We ran PBEsol calculations in VASP on 15 crystals of space group P-6m2, and what you see in the table are the resulting elastic constant C12 and Debye temperature. The mean atomic mass is set by the formula alone, and the calculations don't enter into it.

```
crystal    C12 (GPa)  mean atomic mass (u)  elastic Debye temperature (K)
NbVN2            207                  43.0                         873.66
TaMoN2           191                  76.2                         612.91
Ta2VN3           203                  75.8                         684.57
Cs3BrCl2          11                  91.6                         120.47
Zr3Hf             72                 113.0                         247.02
NiRh3            187                  91.9                         425.15
YZrHf2            50                 134.3                         259.93
HfTiN2           157                  63.6                         602.82
LaLuO3            94                  72.4                         314.04
TiW2CN2          208                  75.9                         705.37
MgZnSe2           65                  61.9                         233.54
Al2InCuO4         86                  37.0                         581.11
HfV5N6           189                  43.1                         792.64
BaLiBi            16                 117.8                         187.53
Zr2TaNbN4        185                  64.0                         629.98
```

If you sort by Debye temperature, you'll see that the elastic constant C12 mostly goes up along with it, so a higher Debye temperature tends to come with a higher elastic constant C12. If you compare HfTiN2 with NiRh3, it goes against the trend. HfTiN2 has the higher Debye temperature (602.82 K against 425.15 K), and still its elastic constant C12 (157 GPa) is lower than that of NiRh3 (187 GPa). There is another exception in HfV5N6 and Ta2VN3. Of the two, HfV5N6 has the higher Debye temperature, 792.64 K against 684.57 K, yet its elastic constant C12 is lower than that of Ta2VN3: 189 GPa compared with 203 GPa. The 7 crystals that contain nitrogen have a mean elastic constant C12 of 191 GPa, and the rest have one of 73 GPa. The elastic constant C12 spans from 11 GPa for Cs3BrCl2 up to 208 GPa for TiW2CN2.